Each row of the table is one of 10 point defects in crystals that contain sulfur, and the columns give the outward shift of the neighbours and defect formation energy. These values were obtained by calculation with PBE+D3(BJ) in GPAW.

<table>
<tr><th>crystal</th><th>crystal structure</th><th>defect</th><th>mean outward shift of neighbours (Å)</th><th>defect formation energy (eV)</th></tr>
<tr><td>TaNbSe3S</td><td>P3m1</td><td>S vacancy, cell of 23 atoms</td><td>0.2</td><td>3.098</td></tr>
<tr><td>Nb2Se3S</td><td>P3m1</td><td>Se vacancy (site 3 of 3), cell of 23 atoms</td><td>0.2</td><td>2.393</td></tr>
<tr><td>TaMoSe2S2</td><td>P-6m2</td><td>Se-on-Mo antisite, cell of 24 atoms</td><td>0.1</td><td>4.766</td></tr>
<tr><td>Zr2WMoS8</td><td>P3m1</td><td>S vacancy (site 6 of 8), cell of 35 atoms</td><td>0.1</td><td>2.736</td></tr>
<tr><td>GeSeS</td><td>P3m1</td><td>Se vacancy (site 1 of 2), cell of 23 atoms</td><td>0.1</td><td>0.816</td></tr>
<tr><td>CrWSe2S2</td><td>P3m1</td><td>W-on-Cr antisite, cell of 24 atoms</td><td>0.1</td><td>-0.281</td></tr>
<tr><td>NbMoS4</td><td>P-6m2</td><td>Nb-on-Mo antisite, cell of 24 atoms</td><td>0.0</td><td>-0.556</td></tr>
<tr><td>WMoSe2S2</td><td>P3m1</td><td>Mo vacancy, cell of 23 atoms</td><td>0.0</td><td>5.827</td></tr>
<tr><td>Ga4Se3S</td><td>Imm2</td><td>Ga vacancy (site 1 of 4), cell of 31 atoms</td><td>-0.3</td><td>2.317</td></tr>
<tr><td>GaIn3Se2S2</td><td>P3m1</td><td>In vacancy (next to 1 In and 3 Se), cell of 31 atoms</td><td>-0.8</td><td>2.783</td></tr>
</table>

The outward shift of the neighbours and the defect formation energy do not follow each other in any clear way across these crystals. Scanning the defect formation energy column, you will find the largest value for the Mo vacancy in WMoSe2S2, at 5.827 eV, and the smallest for the Nb-on-Mo antisite in NbMoS4, at -0.556 eV. These are neutral defects. Their energies are for exchanging atoms with the pure elements.